## Crystals of space group I4_1/a: band gap, density and mean nearest-neighbour distance

For this report I calculated the band gap, density and mean nearest-neighbour distance of 15 crystals of space group I4_1/a, using PBE in VASP, and the results are gathered in the table below. The mean atomic mass in the table is not a calculated result, as it follows directly from the chemical formula.

| crystal | band gap (eV) | mean atomic mass (u) | density (g/cm³) | mean nearest-neighbour distance (Å) |
|---|---|---|---|---|
| HfTaO4 | 0.000 | 70.57 | 10.5 | 2.0091 |
| NiAu2O4 | 0.000 | 73.80 | 10.0 | 1.9326 |
| ZrHfO4 | 4.280 | 55.62 | 8.1 | 2.0649 |
| TaBiSe4 | 0.520 | 117.64 | 6.9 | 2.5256 |
| BiVO4 | 2.157 | 53.99 | 6.8 | 1.8587 |
| ZrCo2H4 | 0.000 | 30.45 | 6.7 | 1.7083 |
| ZrHfSe4 | 0.646 | 97.60 | 6.6 | 2.6236 |
| NbO2 | 0.244 | 41.63 | 5.8 | 1.9582 |
| SnSiO4 | 1.735 | 35.13 | 5.8 | 1.7420 |
| HfSnS4 | 0.232 | 70.91 | 5.6 | 2.4952 |
| ZrHfS4 | 1.071 | 66.33 | 5.3 | 2.4875 |
| NbAlO4 | 2.927 | 30.65 | 5.2 | 1.8307 |
| ScNbO4 | 3.350 | 33.64 | 5.0 | 1.9385 |
| SrMoO4 | 3.710 | 41.26 | 4.5 | 1.9252 |
| KTcO4 | 3.442 | 33.35 | 3.1 | 1.9141 |

Looking at the mean nearest-neighbour distance, the two ends of the range are ZrHfSe4 at 2.6236 Å and ZrCo2H4 at 1.7083 Å. Broadly speaking, the mean nearest-neighbour distance and the mean atomic mass rise together, though there are some exceptions. One exception concerns ZrHfO4 and NiAu2O4. The mean nearest-neighbour distance is larger for ZrHfO4 (2.0649 Å) than for NiAu2O4 (1.9326 Å), while the mean atomic mass of ZrHfO4, at 55.62 u, is lower than that of NiAu2O4, at 73.80 u. Although the mean nearest-neighbour distance of TaBiSe4 (2.5256 Å) is very close to that of HfSnS4 (2.4952 Å), the mean atomic mass is quite different: 117.64 u against 70.91 u. In the series ZrHfO4 2.0649 Å, ZrHfS4 2.4875 Å, ZrHfSe4 2.6236 Å, only one element changes, moving down its group, and the mean nearest-neighbour distance rises at each step.